**Calculated density of states near the Fermi level, degree of spin polarisation near the Fermi level and net spin moment per atom for crystals that contain phosphorus**

The table lists 8 crystals that contain phosphorus. For each one it gives the density of states near the Fermi level, degree of spin polarisation near the Fermi level and net spin moment per atom. All values were calculated with r2SCAN in the unnamed plane-wave code. Whether all of these crystals can be made is not clear from these calculations. Some of them exist only on paper.

| crystal | DOS within 0.2 eV of the Fermi level (states/eV per atom) | degree of spin polarisation (%) | net moment per atom (μB) |
|---|---|---|---|
| MnPbPF (P4/nmm) | 0.441 | 13 | 0.8 |
| CaMnPF (P4/nmm) | 0.439 | 21 | 0.9 |
| MnRhP4 (P2/m) | 0.253 | 18 | 0.1 |
| MnNi2P (Heusler) | 0.491 | 11 | 1.1 |
| SrMnPF (P4/nmm) | 0.412 | 28 | 1.0 |
| NaMnP (P4/nmm) | 0.550 | 23 | 0.8 |
| Eu3BiP (P-6m2) | 0.555 | 97 | 4.2 |
| VPO4 (Cmmm) | 0.180 | 85 | 0.3 |

Eu3BiP has the largest net spin moment per atom in the table, with 4.2 μB. MnRhP4 has the smallest net spin moment per atom, with 0.1 μB. As a rule, a higher density of states near the Fermi level comes with a larger net spin moment per atom. There may be exceptions. Compare NaMnP (density of states near the Fermi level 0.550 states/eV per atom, net spin moment per atom 0.8 μB) with SrMnPF (density of states near the Fermi level 0.412 states/eV per atom, net spin moment per atom 1.0 μB). NaMnP has the higher density of states near the Fermi level, yet the smaller net spin moment per atom.